The values below are calculated, not measured. They give the band gap and formation energy of 8 crystals of space group Pmm2 that contain oxygen, from PBEsol runs in VASP. Note one point about the mean atomic mass. It is taken from the formula, not calculated.

| crystal | band gap (eV) | mean atomic mass (u) | formation energy (eV/atom) |
|---|---|---|---|
| MoTe3O12 | 0.000 | 41.9 | −1.080 |
| Ca2TiNbO6 | 0.000 | 31.7 | −3.062 |
| Ti2TaVO8 | 0.000 | 38.0 | −2.814 |
| ZrNb3O8 | 0.000 | 41.5 | −2.705 |
| Nb2AgBiO6 | 0.188 | 59.9 | −1.907 |
| Nb2CuBiO6 | 0.232 | 55.4 | −1.867 |
| AuSn2BiO6 | 0.651 | 73.9 | −1.122 |
| Nb2AuBiO6 | 0.720 | 68.8 | −1.928 |

Going down a group changes one element in Nb2CuBiO6 0.232 eV, Nb2AgBiO6 0.188 eV, Nb2AuBiO6 0.720 eV. The band gap does not simply rise or fall. As a rule, the mean atomic mass is higher where the band gap is larger. The rule does not always hold. Compare Nb2CuBiO6 and Nb2AgBiO6: band gap 0.232 eV and 0.188 eV, mean atomic mass 55.4 u and 59.9 u. Here the crystal with the larger band gap has the lower mean atomic mass, against the trend. Expect the PBEsol band gaps to be somewhat smaller than measured values, as is usual. Some of these crystals exist only on paper. Calculations like these do not show which ones can be made.